Computed band gap and electron affinity of sheets that contain lithium

This table collects calculated values of band gap and electron affinity for 11 sheets that contain lithium. The calculations used HSE06@PBE as implemented in GPAW 26.7.0. The structures used here come from an earlier relaxation with PBE+D3(BJ).

```json
[
  {"crystal": "LiAuI4", "form": "single layer", "band gap (eV)": 1.534, "electron affinity (eV)": 5.13},
  {"crystal": "Li2ReCl6", "form": "2 layers", "band gap (eV)": 2.825, "electron affinity (eV)": 4.62},
  {"crystal": "NaLiNb2Br12", "form": "single layer", "band gap (eV)": 2.868, "electron affinity (eV)": 4.58},
  {"crystal": "Li3AlGa2S6", "form": "3 layers", "band gap (eV)": 3.050, "electron affinity (eV)": 4.32},
  {"crystal": "LiBiBr4", "form": "2 layers", "band gap (eV)": 3.274, "electron affinity (eV)": 4.22},
  {"crystal": "LiBiCl4", "form": "2 layers", "band gap (eV)": 3.799, "electron affinity (eV)": 4.31},
  {"crystal": "LiIO4", "form": "2 layers", "band gap (eV)": 4.012, "electron affinity (eV)": 5.65},
  {"crystal": "LiGaCl4", "form": "single layer", "band gap (eV)": 4.571, "electron affinity (eV)": 4.17},
  {"crystal": "Li2TeO3", "form": "single layer", "band gap (eV)": 5.287, "electron affinity (eV)": 1.19},
  {"crystal": "Li4I2O", "form": "3 layers", "band gap (eV)": 5.440, "electron affinity (eV)": 1.31},
  {"crystal": "LiPH2O2", "form": "single layer", "band gap (eV)": 6.811, "electron affinity (eV)": 0.68}
]
```

At 6.811 eV, the band gap of LiPH2O2 is the largest in the table. At the other end stands LiAuI4, with 1.534 eV. On the whole, the crystals with the larger band gap are those with the smaller electron affinity. Compare LiIO4 with NaLiNb2Br12. The band gap is 4.012 eV for LiIO4 and 2.868 eV for NaLiNb2Br12. The electron affinity, however, is 5.65 eV for LiIO4 and 4.58 eV for NaLiNb2Br12, so it is larger for LiIO4. Averaged over the 4 crystals that contain oxygen, the band gap is 5.388 eV. For the remaining crystals the mean is 3.132 eV.